Volume per atom and density across crystals of space group P3m1

We ran PBEsol calculations in the unnamed plane-wave code on 13 crystals of space group P3m1, and what you see in the table are the resulting volume per atom and density. Keep in mind that the mean atomic mass comes from the formula, not from the calculations.

| crystal | volume per atom (Å³) | mean atomic mass (u) | density (g/cm³) |
|---|---|---|---|
| CuAgIr | 14.0 | 121.2 | 14.35 |
| WMoSi | 14.8 | 102.6 | 11.53 |
| TaWN2 | 12.2 | 98.2 | 13.34 |
| MgHg7O8 | 16.5 | 97.3 | 9.78 |
| AlGaIn4As6 | 26.3 | 83.8 | 5.28 |
| Ta2Nb2C3N | 10.8 | 74.7 | 11.46 |
| Ti2CuAg | 15.5 | 66.8 | 7.14 |
| AlGaSbP | 24.2 | 62.4 | 4.27 |
| TiNb2WC4 | 12.3 | 58.2 | 7.83 |
| Al3Sb2N | 22.4 | 56.4 | 4.18 |
| Mg4As2S | 26.8 | 39.9 | 2.47 |
| AlGa7N8 | 11.3 | 39.2 | 5.78 |
| Si11Ge | 20.2 | 31.8 | 2.61 |

Among these crystals, Mg4As2S has the largest volume per atom, 26.8 Å³, while Ta2Nb2C3N has the smallest, 10.8 Å³. There's a tendency here in the other direction. Where the volume per atom is larger, the density is usually lower.

Against the trend, WMoSi has a larger volume per atom than AlGa7N8, 14.8 Å³ against 11.3 Å³, and a density that is higher, 11.53 g/cm³ against 5.78 g/cm³. Although WMoSi has the larger volume per atom, it is the denser of the two. The reason is that its atoms are heavier on average, 102.6 u against 39.2 u for AlGa7N8, and density is mean atomic mass divided by volume per atom. Take the 3 crystals that contain tungsten. Their mean volume per atom is 13.1 Å³. For the remaining crystals it's 18.8 Å³.